## Calculated formation energy, mean nearest-neighbour distance, maximum zone-centre phonon frequency without LO shift and minimum optical phonon frequency of crystals that contain mercury

Listed are 8 crystals that contain mercury together with their formation energy, mean nearest-neighbour distance, maximum zone-centre phonon frequency without LO shift and minimum optical phonon frequency. The values were calculated in VASP with PBEsol.

| crystal | structure | formation energy (eV/atom) | mean nearest-neighbour distance (Å) | max. phonon at Γ, no LO shift (cm⁻¹) | min. optical phonon at Γ (cm⁻¹) |
|---|---|---|---|---|---|
| Mg2ZnHgSe4 | P4mm | -0.716 | 2.63 | 228.9 | -40 |
| NaHgAs | P4/nmm | -0.192 | 2.88 | 175.8 | -36 |
| MgHg2Te2S | Imm2 | -0.435 | 2.66 | 322.8 | 14 |
| CdHg4Te5 | R3m | -0.190 | 2.82 | 148.5 | 17 |
| MgCdHgTe3 | P3m1 | -0.441 | 2.80 | 250.8 | 21 |
| GaHgTe2 | R-3m | -0.167 | 2.91 | 145.9 | 61 |
| HgAs2O6 | P-31m | -1.131 | 1.91 | 704.0 | 98 |
| Ta2HgMo | Heusler | 0.283 | 2.83 | 187.8 | 116 |

In general, a larger mean nearest-neighbour distance goes together with a higher formation energy in this set, although the relation is not strict. The tendency does not hold for NaHgAs and CdHg4Te5. With a mean nearest-neighbour distance of 2.88 Å, NaHgAs exceeds CdHg4Te5 (2.82 Å) in this respect, but its formation energy of -0.192 eV/atom is lower than that of CdHg4Te5, which is -0.190 eV/atom.

With almost equal mean nearest-neighbour distance, namely 2.80 Å for MgCdHgTe3 and 2.83 Å for Ta2HgMo, the two crystals nevertheless show a clear difference in formation energy: -0.441 eV/atom and 0.283 eV/atom. The formation energy ranges from -1.131 eV/atom for HgAs2O6 to 0.283 eV/atom for Ta2HgMo.

The table reports phonon frequencies, with imaginary values written as negative numbers. A structure that has one or more of these is not stable in this form.